### Tabulated lattice parameter c and lattice parameter b for crystals of space group Pm that contain silicon

The lattice parameter c and lattice parameter b of 7 crystals of space group Pm that contain silicon were calculated with TPSS by means of VASP 6.6.1. The values are reported in the table below. The mean atomic mass is included for comparison. It is obtained from the formula rather than from the calculations.

| crystal | c (Å) | mean atomic mass (u) | b (Å) |
|---|---|---|---|
| HfTiSiGe | 7.60 | 82 | 3.791 |
| ZrHfSiGe | 7.51 | 93 | 3.790 |
| ZrTi2NiSi4 | 6.72 | 45 | 3.715 |
| CoPtIr2Si4 | 6.12 | 94 | 3.332 |
| NiPd3Si2Ge2 | 6.12 | 72 | 3.437 |
| Ti2PdPtSi4 | 6.06 | 64 | 3.773 |
| CoNi2PtSi4 | 5.78 | 60 | 3.344 |

The lattice parameter c and the lattice parameter b are broadly related in the same sense, a larger lattice parameter c usually going with a larger lattice parameter b. Comparison of CoPtIr2Si4 with Ti2PdPtSi4 shows a departure from this pattern. The lattice parameter c of CoPtIr2Si4 is larger (6.12 Å compared with 6.06 Å), whereas its lattice parameter b is smaller (3.332 Å compared with 3.773 Å). Among the crystals listed, HfTiSiGe has the largest lattice parameter c, at 7.60 Å, whereas the smallest lattice parameter c, 5.78 Å, belongs to CoNi2PtSi4. When the 3 crystals that contain platinum are taken separately, their lattice parameters c average 5.99 Å. The other crystals average 6.99 Å.